We calculated the elastic constant C12, elastic constant C33 and density of 12 crystals of three elements with SevenNet-l3i5, using SevenNet. The results are shown in the table below.

```
crystal,structure,C12 (GPa),C33 (GPa),density (g/cm³)
SrCa2Sb2,P-3m1,29.98,32.38,3.7
Al2InP3,P3m1,40.84,147.63,3.2
Al4InP5,R3m,47.49,153.63,2.9
Al4AsP3,R3m,57.62,151.62,2.7
AlFe3O6,R3,68.88,252.44,4.8
TiSnO2,R-3m,81.07,36.86,4.8
Sc4GaN5,I4/mmm,92.75,344.81,4.7
Cu6SnSb,P4/mmm,97.62,155.57,8.8
MnNi9Pt2,P-3m1,152.82,325.49,11.5
FeCo4Ni3,P-6m2,171.75,388.83,8.9
CoWSi4,P4/mmm,173.33,323.07,6.8
Ti4AlN5,R-3m,191.46,495.04,5.1
```

The density spans a range from 2.7 g/cm³ for Al4AsP3 up to 11.5 g/cm³ for MnNi9Pt2. These are the lowest and highest values in the table. The elastic constant C12 and the density tend to go together here. In most cases, a crystal whose elastic constant C12 is higher also has a density that is higher, although there can be exceptions. One exception is given by Al4AsP3 and SrCa2Sb2, with values of elastic constant C12 of 57.62 GPa and 29.98 GPa and values of density of 2.7 g/cm³ and 3.7 g/cm³. Here the crystal with the higher elastic constant C12, Al4AsP3, has the lower density. Likewise, Ti4AlN5 and MnNi9Pt2 do not fit the tendency. The elastic constant C12 of Ti4AlN5 (191.46 GPa) is higher than that of MnNi9Pt2 (152.82 GPa), while the density of Ti4AlN5 (5.1 g/cm³) is lower than the density of MnNi9Pt2 (11.5 g/cm³). On average, the density is 2.9 g/cm³ for the 3 crystals that contain phosphorus and 6.6 g/cm³ for all the others.